This table holds 7 point defects in crystals that contain cadmium. Each row gives the defect formation energy and gap between filled and empty levels, calculated with PBEsol in VASP 6.6.1.

```
crystal     crystal structure                                                                 defect  defect formation energy (eV)  gap between filled and empty levels (eV)
ZnCdW2O8                   P2                              O vacancy (site 4 of 4), cell of 23 atoms                         4.689                                       1.7
Cd3SeS2                  Imm2                    Cd vacancy (next to 2 S and 2 Se), cell of 29 atoms                         3.326                                       0.9
CdS                  wurtzite                                       S interstitial, cell of 37 atoms                         2.727                                       0.7
Cd2TeSe                  C222  Te vacancy, −3.6% biaxial strain in the (110) plane, cell of 31 atoms                         2.270                                       1.0
Cd3Hg3Se5S               P3m1                       S-on-Hg antisite (site 2 of 3), cell of 36 atoms                         1.980                                       0.2
Cd2HgTe3                I-4m2                                      Cd interstitial, cell of 31 atoms                         0.668                                       0.5
CdHg3Te3Se               Pmm2                                    Hg-on-Cd antisite, cell of 32 atoms                         0.455                                       0.0
```

At the top of the defect formation energy scale stands the O vacancy in ZnCdW2O8, with 4.689 eV. At the bottom stands the Hg-on-Cd antisite in CdHg3Te3Se, with 0.455 eV. As a rule, a higher defect formation energy comes with a larger gap between filled and empty levels. The rule is a tendency, not a law.

An exception is the Cd vacancy in Cd3SeS2 against the Te vacancy in Cd2TeSe: the Cd vacancy in Cd3SeS2 has the higher defect formation energy of the two (3.326 eV against 2.270 eV), yet its gap between filled and empty levels of 0.9 eV is smaller than that of the Te vacancy in Cd2TeSe (1.0 eV). Group the crystals. Those that contain mercury (3 of them) average 1.034 eV in defect formation energy. The remaining ones average 3.253 eV.